Table of density and mean nearest-neighbour distance for a set of crystals of three elements

Calculations with LDA in GPAW 26.7.0 have now been completed for 9 crystals of three elements, and the table presents the resulting density and mean nearest-neighbour distance. The mean atomic mass is given by the composition and is therefore independent of the calculations reported here.

```
crystal          structure  density (g/cm³)  mean atomic mass (u)  mean nearest-neighbour distance (Å)
CaHfPt2               Amm2            13.32                   152                                 2.73
Si4GeSn5              Imm2             4.90                    78                                 2.52
ZnIn2Se4               I-4             5.73                    87                                 2.47
ZnHgSe2             P6_3mc             7.16                   106                                 2.46
ZnIn2S4             P6_3mc             4.64                    60                                 2.41
CoSbS                P2_13             7.60                    71                                 2.34
BeGeAs2                R3m             5.01                    58                                 2.28
CaLiF3    cubic perovskite             3.57                    21                                 1.97
GaAlN2                P3m1             4.75                    31                                 1.90
```

Among all entries, the mean nearest-neighbour distance is largest for CaHfPt2, with 2.73 Å, and smallest for GaAlN2, with 1.90 Å. A larger mean nearest-neighbour distance is, for the most part, accompanied by a higher mean atomic mass. One departure from the trend concerns Si4GeSn5 and ZnHgSe2. With a mean nearest-neighbour distance of 2.52 Å, Si4GeSn5 lies above ZnHgSe2 at 2.46 Å, but its mean atomic mass, 78 u, is lower than that of ZnHgSe2, 106 u.